# Calculated band gap and electron affinity for films with (010) faces that contain phosphorus

This brief covers 13 films with (010) faces that contain phosphorus. The band gap and electron affinity in the table come from my r2SCAN calculations in VASP 6.6.1. I used structures that had already been relaxed with PBE.

| crystal | crystal structure | film | band gap (eV) | electron affinity (eV) |
|---|---|---|---|---|
| Al3AsP2(010) | Imm2 | 5.9 Å | 0.5 | 5.086 |
| RuP4(010) | P-1 | 13.2 Å | 0.3 | 5.052 |
| TaNbAsP(010) | Imm2 | 3.4 Å | 0.2 | 4.808 |
| TaPO(010) | P2_1/c | 5.7 Å | 0.2 | 4.717 |
| AlIn2As2P(010) | Cm | 6.3 Å | 0.9 | 4.574 |
| Al6SbAs4P(010) | Cm | 18.4 Å | 1.1 | 4.324 |
| Al2GaP3(010) | Imm2 | 11.7 Å | 1.6 | 4.209 |
| Al4InAs2P3(010) | Cm | 8.0 Å | 1.6 | 4.120 |
| AlGaInP3(010) | Imm2 | 8.0 Å | 1.5 | 4.083 |
| Ga3In2P5(010) | Cm | 8.0 Å | 1.6 | 3.958 |
| AlGa2InP4(010) | Cm | 9.9 Å | 1.8 | 3.882 |
| AlIn2AsP2(010) | Imm2 | 12.4 Å | 1.6 | 3.845 |
| Al5SbAs3P(010) | Imm2 | 4.1 Å | 1.7 | 3.618 |

Crystals with a larger electron affinity mostly have a smaller band gap, though not in every case. Compare Al3AsP2(010) with TaPO(010): Al3AsP2(010) has the larger electron affinity (5.086 eV versus 4.717 eV), but a band gap (0.5 eV) that is larger than that of TaPO(010) (0.2 eV). The tendency also fails for Al2GaP3(010) and AlGaInP3(010). I get 4.209 eV and 4.083 eV for the electron affinity, so Al2GaP3(010) has the larger electron affinity, but I get 1.6 eV and 1.5 eV for the band gap, so its band gap is larger. Al3AsP2(010) has the largest electron affinity here (5.086 eV), while Al5SbAs3P(010) has the smallest (3.618 eV).